# Calculated density, volume per atom and band gap of crystals of space group P-3m1 that contain oxygen

I calculated the density, volume per atom and band gap of 7 crystals of space group P-3m1 that contain oxygen with AM05, using SIESTA, and collected the results in the table below. The column with the mean atomic mass comes from the formulas, not from the calculations.

```
crystal     density (g/cm³)  mean atomic mass (u)  volume per atom (Å³)  band gap (eV)
Ba3SrTa2O9             7.16                 67.03                15.545          3.403
Sb2O3                  6.78                 58.30                14.278          0.281
Re2MoO9                6.32                 51.03                13.397          0.000
BaSr2Nb3O9             6.16                 49.02                13.213          0.000
Sc2GaInO6              5.00                 37.04                12.295          2.061
AlGaCu2O4              5.68                 35.97                10.517          1.331
Cr2MoO9                3.90                 28.66                12.198          0.000
```

I see a tendency for crystals with a larger volume per atom to have a higher mean atomic mass too, with some exceptions. Against this tendency, the mean atomic mass of Cr2MoO9 (28.66 u) is lower than that of AlGaCu2O4 (35.97 u), although Cr2MoO9 has a larger volume per atom (12.198 Å³ against 10.517 Å³). The volume per atom is largest for Ba3SrTa2O9, at 15.545 Å³, and smallest for AlGaCu2O4, at 10.517 Å³.

The band gaps here come from AM05, and they are usually smaller than what is measured. Whether each of these crystals can be made is not something these calculations can tell. A few exist only on paper.